# Change in volume per atom and distance to the site's neighbours for a set of point defects in crystals that contain cobalt

Given below are change in volume per atom and distance to the site's neighbours of 8 point defects in crystals that contain cobalt, as calculated with SevenNet-l3i5 using SevenNet 0.13.0.

| crystal | crystal structure | defect | change in volume (%) | mean distance to neighbours (Å) |
|---|---|---|---|---|
| CoNiC2O6 | R-3 | Cu-doped, cell of 40 atoms | -0.02 | 2.130 |
| InCoCuSb | Pmn2_1 | 25% As | -2.86 | 2.494 |
| Fe2Co3Ni3 | P-4m2 | 8.33% Al | 1.06 | 2.538 |
| FeCo5 | P-6m2 | 20% Al | 7.64 | 2.549 |
| Al2CoO4 | spinel | Ga-doped, cell of 56 atoms | -0.15 | 1.887 |
| Co | hcp | Sb-doped, cell of 36 atoms | 2.19 | 2.592 |
| AlCo4SiO8 | F-43m | Ga-doped, cell of 28 atoms | 1.35 | 2.017 |
| CoNi3Si4 | R3 | Zn-doped, cell of 32 atoms | 2.30 | 2.551 |

The distance to the site's neighbours ranges from 1.887 Å for Ga-doped Al2CoO4 to 2.592 Å for Sb-doped Co. A larger distance to the site's neighbours mostly goes with a larger change in volume per atom here. The trend is not followed by InCoCuSb with 25% As and Ga-doped AlCo4SiO8. The distance to the site's neighbours of InCoCuSb with 25% As is larger (2.494 Å, against 2.017 Å for Ga-doped AlCo4SiO8), while the change in volume per atom of InCoCuSb with 25% As, at -2.86 %, is smaller than the 1.35 % of Ga-doped AlCo4SiO8. Another exception is given by Sb-doped Co and FeCo5 with 20% Al. The distance to the site's neighbours of Sb-doped Co is larger, at 2.592 Å against 2.549 Å, but its change in volume per atom of 2.19 % is smaller than that of FeCo5 with 20% Al, which is 7.64 %. The mean distance to the site's neighbours is 2.011 Å for the 3 crystals that contain oxygen and 2.545 Å for all others. A close match in distance to the site's neighbours is found for Fe2Co3Ni3 with 8.33% Al and FeCo5 with 20% Al, at 2.538 Å and 2.549 Å. In change in volume per atom they are clearly apart, at 1.06 % and 7.64 %.